This brief covers 11 point defects in crystals that contain silicon. Their distance to the site's neighbours and change in volume per atom were calculated with PBEsol, run in ABINIT.

| crystal | crystal structure | defect | mean distance to neighbours (Å) | change in volume (%) |
|---|---|---|---|---|
| SiC | zinc blende | In-doped, cell of 32 atoms | 2.135 | 3.0 |
| SiC7 | P-42m | As-doped, −1% biaxial strain in the (001) plane, cell of 32 atoms | 1.798 | 0.7 |
| VCoSi | half-Heusler | 25% Ti | 2.389 | 2.0 |
| Sr6SiGeO2 | Imm2 | 25% N | 2.502 | 1.2 |
| Si4C | I-4m2 | 12.5% Sb | 2.532 | 6.7 |
| Si7Ge5 | P3m1 | 20% Al | 2.496 | 0.5 |
| TiSi5C6 | P3m1 | 20% P | 1.860 | -0.5 |
| Si4SnC5 | P3m1 | As-doped, cell of 40 atoms | 2.261 | 3.5 |
| Ti3MoSi4 | Pm | 25% Sn | 2.738 | 9.6 |
| CaSi | Cmcm | 25% Sb | 2.772 | 5.9 |
| TiSiC2 | P3m1 | V-doped, cell of 36 atoms | 1.918 | -0.6 |

The distance to the site's neighbours of CaSi with 25% Sb is the largest in the table, at 2.772 Å, and that of As-doped SiC7 the smallest, at 1.798 Å. On the whole, the change in volume per atom rises with the distance to the site's neighbours.

For Sr6SiGeO2 with 25% N and As-doped Si4SnC5 the order is different: Sr6SiGeO2 with 25% N has the larger distance to the site's neighbours (2.502 Å versus 2.261 Å), while its change in volume per atom (1.2 %) is smaller than that of As-doped Si4SnC5 (3.5 %). The mean distance to the site's neighbours is 2.084 Å over the 6 crystals that contain carbon and 2.579 Å over the remainder.